The table gives calculated values of the band gap and ionisation energy for 8 films that contain indium. The calculations were done in SIESTA with PBEsol. The crystal structures used here had been relaxed beforehand with a different method, LDA.

```
crystal,crystal structure,film,band gap (eV),ionisation energy (eV)
Y2ScInN4(11-20),R-3m,8.3 Å,0.6,3.1
Y2Ga5In3N10(11-20),–,"8 Å, Y at the surface",1.4,3.5
Sc2Ga5In3N10(11-20),–,"8 Å, Sc at the surface",1.6,4.1
In4As3N(11-20),R3m,6.1 Å,0.4,4.7
GaInSbAs(11-20),P3m1,8.5 Å,1.1,4.8
In3AsP2(11-20),P3m1,6.2 Å,0.5,5.1
GaInN2(11-20),–,"8 Å, In at the surface",0.9,5.3
Al2Ga5In3N10(11-20),–,"8 Å, Al at the surface",1.2,5.4
```

The ionisation energy and the band gap do not seem to be related in any clear way for these crystals. Of the crystals in the table, Sc2Ga5In3N10(11-20) has the largest band gap, at 1.6 eV, and In4As3N(11-20) has the smallest band gap, at 0.4 eV.